## Crystals that contain carbon: minimum direct gap and volume per atom

For this exercise we computed the minimum direct gap and volume per atom of 14 crystals that contain carbon with PBE, using GPAW, and collected the results in the following table.

| crystal | structure | minimum direct gap (eV) | volume per atom (Å³) |
|---|---|---|---|
| Be2C | antifluorite | 4.090 | 6.84 |
| CO2 | Cc | 7.252 | 8.11 |
| SiC3 | P3m1 | 2.866 | 8.19 |
| CO2 | P6_222 | 6.233 | 8.24 |
| TiSi3C4 | P3m1 | 1.376 | 11.21 |
| TiC2O6 | C222 | 2.770 | 11.60 |
| Si3SnC4 | P-43m | 1.798 | 11.82 |
| HfSiC2 | R3m | 1.260 | 13.38 |
| CaSc2CO2 | I4/mmm | 0.659 | 15.18 |
| Zr3HfC4 | P-43m | 0.460 | 16.33 |
| Na2PdC2 | P-3m1 | 0.907 | 18.46 |
| BaC2 | C2/c | 2.197 | 23.64 |
| K2PdC2 | P-3m1 | 1.429 | 24.40 |
| Cs2PtC2 | P-3m1 | 1.306 | 30.05 |

If you plot the volume per atom against the minimum direct gap, most points follow a falling trend, so a larger minimum direct gap usually means a smaller volume per atom. You can see an exception in BaC2 and HfSiC2: BaC2 has the larger minimum direct gap of the two, 2.197 eV compared with 1.260 eV, and still its volume per atom (23.64 Å³) is larger than that of HfSiC2 (13.38 Å³). The volume per atom ranges from 6.84 Å³ for Be2C up to 30.05 Å³ for Cs2PtC2.

PBE usually gives volumes slightly larger than measured ones, and so densities that are slightly too low.